# Calculated formation energy and band gap for crystals that contain sodium

This table lists the formation energy and band gap of 15 crystals that contain sodium, as calculated with PBE in CP2K. Unlike the other columns, the mean atomic mass comes directly from the formula.

```
crystal         structure  formation energy (eV/atom)  mean atomic mass (u)  band gap (eV)
NaCuSnN2            P-4m2                        0.48                    47           0.00
K3NaCu4Mo4N8        I-4m2                        0.06                    45           0.00
NaIO4              I4_1/a                       -0.44                    36           2.08
Ba3Na2SrLi2H12      P-4m2                       -0.44                    29           1.84
NaScAg2As2          P-62m                       -0.56                    72           0.00
NaAg4Cl5             C2/m                       -0.79                    63           1.34
Na3Li4AgS4          P-43m                       -1.03                    28           2.18
Na4ZnTe2Cl2        I4/mmm                       -1.07                    54           0.00
NaBiO2             P2_1/m                       -1.20                    66           1.45
NaLi3C2O6            C2/m                       -1.75                    14           4.01
NaAsF4               Cmmm                       -2.19                    29           2.39
Na3TaNb2O9           Amm2                       -2.57                    39           2.08
Na2TaNbO6            Pmm2                       -2.61                    42           2.00
KNa2AlF6            Fm-3m                       -2.98                    23           5.19
NaLaHfTiO6          F-43m                       -3.10                    48           2.30
```

Crystals with a larger band gap mostly have a lower mean atomic mass. Against the tendency, NaLaHfTiO6 has a larger band gap than Ba3Na2SrLi2H12 (2.30 eV against 1.84 eV) and still a mean atomic mass that is higher, 48 u against 29 u.

With PBE, calculated band gaps usually come out smaller than measured values. As with all such calculations, the results say nothing about whether every crystal here can be made, and some are only on paper.